The table below lists the mean nearest-neighbour distance, band gap and ionisation energy of 15 films with (100) faces. All values were calculated with r2SCAN in the unnamed plane-wave code.

```
crystal	crystal structure	film	mean nearest-neighbour distance (Å)	band gap (eV)	ionisation energy (eV)
In3AsP2(100)	Imm2	6.3 Å	2.552	0.9	5.32
Sr2MgSb2(100)	Cmc2_1	9.5 Å	2.986	0.9	3.77
KAg2AsO4(100)	I-42m	14.7 Å	1.974	0.9	5.45
ZnHgSe2(100)	Pna2_1	14.3 Å	2.471	1.1	5.73
In5Sb2P3(100)	Imm2	8.6 Å	2.594	1.4	5.16
BaCdPF(100)	P4/nmm	8.7 Å	2.568	1.4	3.72
Zn2CdTe3(100)	I-4m2	11.0 Å	2.652	1.9	5.41
AlGa2N3(100)	Imm2	6.3 Å	1.848	2.3	5.93
Li3SbO4(100)	I4/mmm	8.3 Å	1.969	2.7	6.24
GeO2(100)	rutile	13.3 Å	1.854	2.8	8.75
NbAlO4(100)	P2_1	14.6 Å	1.874	3.0	7.81
LiSiNO(100)	Pca2_1	5.2 Å	1.676	4.0	6.05
ScZrTaO6(100)	P4_2nm	9.6 Å	1.955	4.1	8.01
CO2(100)	P4_12_12	9.9 Å	1.314	5.4	8.64
SrCl2(100)	Pnnm	6.6 Å	2.823	5.8	7.78
```

- Among these crystals, BaCdPF(100) had the lowest ionisation energy (3.72 eV) and GeO2(100) the highest (8.75 eV).
- In most cases, a larger band gap was accompanied by a higher ionisation energy.
- An exception to this tendency was SrCl2(100): its band gap was larger than that of GeO2(100) (5.8 eV against 2.8 eV), yet its ionisation energy was lower (7.78 eV against 8.75 eV).